### Work function and density of states near the Fermi level for films with (111) faces

This section collects work function and density of states near the Fermi level for 8 films with (111) faces. All values are my own RPBE results from VASP. The crystal structures were relaxed beforehand with PBE.

| crystal | crystal structure | film | work function (eV) | DOS within 0.2 eV of the Fermi level (states/eV per atom) |
|---|---|---|---|---|
| K(111) | bcc | 13.6 Å | 2.13 | 0.93 |
| GaFe3(111) | – | 8 Å, Fe at the surface | 4.61 | 0.89 |
| Ga2Fe3Pt3(111) | – | 8 Å, Pt at the surface | 4.66 | 0.68 |
| Cu3Pt(111) | Cu3Au type | 8.6 Å | 4.78 | 0.36 |
| FeSi2(111) | fluorite | 12.4 Å | 4.90 | 0.81 |
| MnPt3(111) | Cu3Au type | 11.3 Å | 4.99 | 0.89 |
| ZnPt3(111) | Cu3Au type | 6.8 Å | 5.03 | 0.99 |
| NbIr3(111) | Cu3Au type | 9.1 Å | 5.04 | 0.82 |

I see no clear relation between work function and density of states near the Fermi level in this table. Of all entries, ZnPt3(111) shows the highest density of states near the Fermi level (0.99 states/eV per atom) and Cu3Pt(111) the lowest (0.36 states/eV per atom).